Formation energy, maximum zone-centre phonon frequency without LO shift and mean nearest-neighbour distance of crystals that contain strontium

Here we look at 13 crystals that contain strontium. The table shows their formation energy, maximum zone-centre phonon frequency without LO shift and mean nearest-neighbour distance. We calculated these values with MACE-MPA-0, using MACE 0.3.16. Calculations like these cannot tell us whether every one of these crystals can be made. Some of them exist only on paper.

| crystal | structure | formation energy (eV/atom) | max. phonon at Γ, no LO shift (cm⁻¹) | mean nearest-neighbour distance (Å) |
|---|---|---|---|---|
| Sr2ZrRuO6 | I4/m | −2.665 | 720.30 | 2.1466 |
| Sr2TiRuO6 | I4/m | −2.619 | 697.08 | 2.1143 |
| Sr2ZrTiO6 | I4/m | −3.333 | 781.43 | 2.1275 |
| SrScTaZnO6 | F-43m | −2.522 | 858.90 | 2.1437 |
| Ba2SrPb3O9 | Pm | −1.814 | 575.48 | 2.2991 |
| Sr3Zr2HfO9 | P4/mmm | −3.407 | 799.76 | 2.2547 |
| Sr3HfTi2O9 | P4/mmm | −3.357 | 803.89 | 2.1425 |
| SrTiNiAs2 | I-4m2 | −0.879 | 252.18 | 2.6474 |
| Sr3GeSe | P3m1 | −0.867 | 179.83 | 3.1416 |
| SrGeSe3 | R32 | −0.679 | 200.29 | 2.7109 |
| BaSrHfPbO6 | F-43m | −2.663 | 748.15 | 2.2636 |
| SrHf2PbO6 | I4mm | −3.128 | 788.26 | 2.1758 |
| SrNdTaZnO6 | F-43m | −2.825 | 838.32 | 2.1585 |

Which crystal has the highest formation energy? The answer is SrGeSe3, with −0.679 eV/atom. The lowest formation energy is found for Sr3Zr2HfO9, with −3.407 eV/atom. There is a tendency in the table. Crystals with a higher maximum zone-centre phonon frequency without LO shift generally show a lower formation energy. It holds for most crystals, but not necessarily for all. The trend has exceptions, and SrScTaZnO6 and Sr2ZrTiO6 are one example. SrScTaZnO6 has a higher maximum zone-centre phonon frequency without LO shift than Sr2ZrTiO6 (858.90 cm⁻¹ versus 781.43 cm⁻¹). Still, the formation energy of SrScTaZnO6 is higher (−2.522 eV/atom versus −3.333 eV/atom). The table contains 10 crystals that contain oxygen. For these, the mean formation energy comes to −2.833 eV/atom. For all others it comes to −0.808 eV/atom.